The following table holds calculated Fermi velocity, density of states near the Fermi level and mean nearest-neighbour distance for 16 crystals that contain molybdenum. The calculations used PBE and were run in Quantum ESPRESSO.

| crystal | structure | mean Fermi velocity (×10⁵ m/s) | DOS within 0.2 eV of the Fermi level (states/eV per atom) | mean nearest-neighbour distance (Å) |
|---|---|---|---|---|
| MoP | WC type | 5.978 | 0.41 | 2.461 |
| NbW2Mo | P4mm | 7.359 | 0.45 | 2.765 |
| MoB | Cmcm | 5.702 | 0.46 | 2.084 |
| TiMo2 | I4/mmm | 4.730 | 0.81 | 2.704 |
| W3Mo | Cu3Au type | 3.874 | 1.26 | 2.847 |
| CoRuWMo | Pmmm | 5.031 | 0.86 | 2.692 |
| NbWMo2 | Heusler | 7.141 | 0.49 | 2.768 |
| WMo3 | R-3m | 7.401 | 0.58 | 2.743 |
| WMoN2 | Imm2 | 5.742 | 0.54 | 2.172 |
| TiNbMo2 | Imm2 | 4.146 | 0.88 | 2.718 |
| CoNiMo2 | Pmmm | 3.298 | 0.83 | 2.617 |
| WMoN2 | Pmm2 | 5.345 | 0.53 | 2.177 |
| MoSb | WC type | 5.053 | 0.50 | 2.742 |
| NiMo | P4/nmm | 2.136 | 1.26 | 2.553 |
| NbW2Mo | Imm2 | 7.467 | 0.43 | 2.759 |
| WMoSiC | Pmm2 | 3.784 | 0.48 | 2.290 |

Crystals with a higher density of states near the Fermi level tend to have a lower Fermi velocity, though not without exception. The tendency does not hold for WMo3 and MoB. Although WMo3 has a higher density of states near the Fermi level (0.58 states/eV per atom, compared with 0.46 states/eV per atom), its Fermi velocity is higher: 7.401 ×10⁵ m/s against 5.702 ×10⁵ m/s.